## Bulk modulus and mean nearest-neighbour distance across crystals of space group R-3m

The table below lists the bulk modulus and mean nearest-neighbour distance of 16 crystals of space group R-3m, calculated with PET-OMAD-S in UPET 0.3.1.

```
crystal     bulk modulus (GPa)  mean nearest-neighbour distance (Å)
Nb4CN3                     285                                2.172
ZrHf4C5                    224                                2.307
Sc4GaN5                    193                                2.203
Al2CS                      153                                2.207
GaIn3Cd2O8                 142                                2.101
Sc2AlGa3                    84                                2.754
NaScS2                      53                                2.641
InTlS2                      53                                2.768
Sr2HN                       45                                2.623
KLuS2                       43                                2.804
LiSbS2                      43                                2.688
Bi4Se3                      40                                2.954
Ba2BrN                      38                                2.936
Ca2AsCl                     36                                2.901
Ca2AsBr                     31                                2.942
Ca2AsI                      30                                3.000
```

On the whole, crystals with a larger mean nearest-neighbour distance tend to have a lower bulk modulus, although the trend is not without exceptions. The tendency does not hold for ZrHf4C5 and GaIn3Cd2O8. With a larger mean nearest-neighbour distance (2.307 Å against 2.101 Å), ZrHf4C5 still has a higher bulk modulus (224 GPa against 142 GPa). We see the same kind of departure in Sc2AlGa3 and Sr2HN. Of the two, Sc2AlGa3 has the larger mean nearest-neighbour distance, with 2.754 Å against 2.623 Å for Sr2HN, and yet the bulk modulus of Sc2AlGa3, 84 GPa, is higher than that of Sr2HN, 45 GPa.